**Computed Debye temperature and elastic constant C12 for a set of crystals of space group I4/mcm**

For 11 crystals of space group I4/mcm, the Debye temperature and elastic constant C12 were calculated with PET-OMAD-S in UPET and are given in the table. Mean atomic mass comes from the formula alone, not from the calculations.

\begin{tabular}{lrrr}
\hline
crystal & elastic Debye temperature (K) & mean atomic mass (u) & C12 (GPa) \\
\hline
Sc2Fe & 281.6 & 48.59 & 73.49 \\
TaV4Si3 & 531.4 & 58.62 & 102.24 \\
Mg5Ge3H & 362.4 & 37.82 & 39.75 \\
K4PbTe3 & 134.7 & 93.30 & 12.96 \\
Sc2Ir & 258.1 & 94.04 & 97.37 \\
Ta2Si & 341.8 & 129.99 & 155.92 \\
NbV4Si3 & 582.2 & 47.62 & 96.35 \\
Nb5Sn3 & 372.6 & 102.58 & 119.21 \\
InAgI2 & 115.9 & 119.12 & 17.93 \\
Cr2B & 782.6 & 38.27 & 140.45 \\
SrB2C2 & 721.7 & 26.65 & 178.81 \\
\hline
\end{tabular}

The tendency is clear but not strict: a higher Debye temperature usually means a higher elastic constant C12. The tendency fails for NbV4Si3 and Ta2Si. Although NbV4Si3 has the higher Debye temperature (582.2 K against 341.8 K), its elastic constant C12 is lower (96.35 GPa against 155.92 GPa). The highest elastic constant C12 in the table belongs to SrB2C2 (178.81 GPa), the lowest to K4PbTe3 (12.96 GPa).